### Values of net spin moment per atom, band gap and mean nearest-neighbour distance for films that contain oxygen

Below are 9 films that contain oxygen with their net spin moment per atom, band gap and mean nearest-neighbour distance. All values were calculated with r2SCAN using the unnamed code.

```
crystal            crystal structure                     film  net moment per atom (μB)  band gap (eV)  mean nearest-neighbour distance (Å)
V2Mn2O7(010)                    C2/m                    8.5 Å                     0.909           0.84                               1.7686
NaCr2Ag3O4(10-10)                  –  10 Å, Na at the surface                     0.569           0.00                               2.0350
CrAg2O2(10-10)                 P-3m1                    7.6 Å                     0.550           0.00                               2.0416
Cr2Ag3AuO4(10-10)                  –  10 Å, Au at the surface                     0.538           0.00                               2.0393
VO2(110)                    P4_2/mnm                    6.4 Å                     0.333           0.00                               1.8040
La2MgMnO6(11-20)                 R-3                    8.2 Å                     0.300           1.82                               1.9768
SrCoGe2O6(001)                  C2/c                    5.3 Å                     0.300           1.50                               1.8243
Ba3IrO6(010)                       –   12 Å, O at the surface                     0.300           0.46                               2.1364
MgVO3(110)                      Cmcm                    4.7 Å                     0.200           1.98                               1.7348
```

The largest net spin moment per atom in the table belongs to V2Mn2O7(010), at 0.909 μB, and the smallest net spin moment per atom belongs to MgVO3(110), at 0.200 μB. The net spin moment per atom and the band gap mostly move in opposite directions, so a larger net spin moment per atom usually means a smaller band gap. V2Mn2O7(010) and VO2(110) go against the trend. With 0.909 μB against 0.333 μB, V2Mn2O7(010) has the larger net spin moment per atom, yet its band gap of 0.84 eV is larger than the 0.00 eV of VO2(110).